# Calculated density and minimum optical phonon frequency of crystals of space group I-4 that contain oxygen

For 8 crystals of space group I-4 that contain oxygen, we calculated the density and minimum optical phonon frequency with PBEsol, using the unnamed plane-wave code. The results are collected in the table below.

| crystal | density (g/cm³) | min. optical phonon at Γ (cm⁻¹) |
|---|---|---|
| LiGeBO4 | 3.654 | 230 |
| BPO4 | 2.748 | 224 |
| YV2InO8 | 5.326 | 131 |
| SiPbO4 | 4.574 | 115 |
| ZrHfGeSnO8 | 7.505 | 47 |
| ScPO4 | 1.788 | 24 |
| YV2GaO8 | 5.041 | −61 |
| YV2AlO8 | 4.601 | −151 |

At the top end of the density values sits ZrHfGeSnO8 with 7.505 g/cm³. At the bottom end is ScPO4 with 1.788 g/cm³. The density and the minimum optical phonon frequency vary largely independently of each other across the table.

A negative number among the phonon frequencies in the table marks an imaginary frequency, and thus a structure that is not stable in this form.